Listed here are 6 crystals that contain strontium together with their mean nearest-neighbour distance, density and band gap. The values come from PBE calculations run in Quantum ESPRESSO 7.5. The column for mean atomic mass needs no calculation, since the formula determines it.

| crystal | structure | mean nearest-neighbour distance (Å) | density (g/cm³) | mean atomic mass (u) | band gap (eV) |
|---|---|---|---|---|---|
| Sr2TiNbSe6 | P4/mmm | 2.71 | 5.03 | 79 | 0.0 |
| Sr4ZrTi3O12 | Im-3m | 2.14 | 5.05 | 39 | 2.1 |
| SrCaCr2O4 | I4/mmm | 2.12 | 4.68 | 37 | 0.0 |
| SrPdF4 | I4/mcm | 2.10 | 4.74 | 45 | 1.1 |
| SrCaZrTiO6 | P4/n | 2.09 | 4.71 | 36 | 2.8 |
| SrPbS2O6 | Pm | 1.77 | 5.02 | 45 | 3.6 |

In most cases, a crystal whose mean nearest-neighbour distance is larger has a smaller band gap. One exception is Sr4ZrTi3O12. Its mean nearest-neighbour distance of 2.14 Å is larger than the 2.12 Å of SrCaCr2O4, but its band gap, 2.1 eV, is larger than that of SrCaCr2O4, 0.0 eV. The crystals SrCaCr2O4 and SrCaZrTiO6 have nearly the same mean nearest-neighbour distance (2.12 Å and 2.09 Å), but clearly different values of the band gap: 0.0 eV and 2.8 eV. PBE usually gives band gaps that are smaller than those measured. Volumes from PBE tend to be slightly larger than measured ones, which makes the densities slightly too low.